Crystals that contain niobium and their band gaps

We ran r2SCAN0 calculations in VASP on 11 crystals that contain niobium, and what you see in the table are the resulting band gaps. The structures weren't relaxed again. They had been relaxed with PBE before. You get the mean atomic mass straight from the formula, so it isn't a calculated result.

| crystal | structure | band gap (eV) | mean atomic mass (u) |
|---|---|---|---|
| Nb2O5 | Pbam | 4.9 | 38.0 |
| LiNbO3 | R3c | 6.1 | 29.6 |
| ScNbPb2O6 | Amm2 | 4.9 | 64.8 |
| Li2TaNbO6 | R3 | 6.1 | 38.4 |
| TaNbCu2S6 | Pmc2_1 | 2.0 | 59.3 |
| ScNbSn2O6 | Amm2 | 4.2 | 47.1 |
| Ba2YNbO6 | Fm-3m | 5.5 | 55.2 |
| Ba2ScNbO6 | Fm-3m | 5.2 | 50.9 |
| NbBO4 | I4_1/amd | 5.1 | 28.0 |
| Ba2LaNbO6 | Fm-3m | 5.5 | 60.2 |
| NbAlO4 | P-4m2 | 4.6 | 30.6 |

If you look at TaNbCu2S6 and Ba2LaNbO6, the mean atomic mass is close, 59.3 u versus 60.2 u, but the band gap is 2.0 eV versus 5.5 eV, which is a clear difference. So here the band gap doesn't follow the mean atomic mass in any obvious way.